Volume per atom and elastic constant C13 across crystals that contain gallium

We calculate the volume per atom and elastic constant C13 of 11 crystals that contain gallium with SevenNet-l3i5, using SevenNet 0.13.0, and collect the results in the table below.

| crystal | structure | volume per atom (Å³) | C13 (GPa) |
|---|---|---|---|
| Zr3GaMo3Sn | R3 | 18.5 | 123 |
| Ga3InO6 | R3 | 10.8 | 107 |
| AlGaCu2O4 | P-3m1 | 10.8 | 106 |
| MgGa6Co6 | P6/mmm | 13.3 | 88 |
| Mg4Ga2O7 | P6_3/mmc | 11.6 | 83 |
| Ga3In2N5 | R3m | 13.5 | 82 |
| AlGa3In2N6 | P3m1 | 13.0 | 80 |
| Sc6GaTe2 | P-62m | 22.8 | 54 |
| AlGa4InP6 | P3m1 | 21.8 | 37 |
| Al2GaIn2P5 | R3m | 22.9 | 33 |
| Sr4Al3GaGe4 | P-6m2 | 25.7 | 23 |

The volume per atom and the elastic constant C13 run in opposite directions, with a larger volume per atom generally going with a lower elastic constant C13. The tendency does not hold for Zr3GaMo3Sn and Mg4Ga2O7. With a volume per atom of 18.5 Å³, Zr3GaMo3Sn exceeds Mg4Ga2O7 (11.6 Å³) in this respect, but its elastic constant C13 of 123 GPa is higher than that of Mg4Ga2O7, which is 83 GPa. Separating the 3 crystals that contain oxygen from the rest gives mean values of volume per atom of 11.1 Å³ and 18.9 Å³, respectively. These calculations leave open whether all the crystals can be made, since some of them are known only from theory.